Below: density and volume per atom for 13 crystals of two elements, as calculated with PBEsol in the unnamed plane-wave code. The mean atomic mass was added from the formula and did not come from the calculations.

<table>
<tr><th>crystal</th><th>structure</th><th>mean atomic mass (u)</th><th>density (g/cm³)</th><th>volume per atom (Å³)</th></tr>
<tr><td>W2N3</td><td>P6_3/mmc</td><td>81.94</td><td>11.83</td><td>11.5</td></tr>
<tr><td>ScAl3</td><td>Amm2</td><td>31.48</td><td>3.10</td><td>16.9</td></tr>
<tr><td>RuS2</td><td>CdI2 type</td><td>55.06</td><td>5.70</td><td>16.0</td></tr>
<tr><td>Al2Cu</td><td>antifluorite</td><td>39.17</td><td>4.16</td><td>15.6</td></tr>
<tr><td>Al2Ru</td><td>Fddd</td><td>51.68</td><td>6.26</td><td>13.7</td></tr>
<tr><td>Ta4N5</td><td>I4/m</td><td>88.20</td><td>13.30</td><td>11.0</td></tr>
<tr><td>NbRh</td><td>P4/mmm</td><td>97.91</td><td>10.63</td><td>15.3</td></tr>
<tr><td>InSb3</td><td>Fm-3m</td><td>120.03</td><td>7.72</td><td>25.8</td></tr>
<tr><td>GaP</td><td>wurtzite</td><td>50.35</td><td>4.16</td><td>20.1</td></tr>
<tr><td>MgSe</td><td>zinc blende</td><td>51.64</td><td>3.28</td><td>26.2</td></tr>
<tr><td>Ca3As2</td><td>P-3m1</td><td>54.02</td><td>3.32</td><td>27.1</td></tr>
<tr><td>AlRu</td><td>CsCl type</td><td>64.03</td><td>8.06</td><td>13.2</td></tr>
<tr><td>ZrS</td><td>rock salt</td><td>61.64</td><td>5.94</td><td>17.2</td></tr>
</table>

Crystals with a larger volume per atom mostly had a lower density. InSb3 and Al2Cu were one exception. Although InSb3 had the larger volume per atom (25.8 Å³, against 15.6 Å³ for Al2Cu), its density of 7.72 g/cm³ was higher than the 4.16 g/cm³ of Al2Cu. Why InSb3 was denser than Al2Cu despite more volume per atom: its atoms were heavier on average (120.03 u against 39.17 u). With density equal to mean atomic mass over volume per atom, this was the full explanation.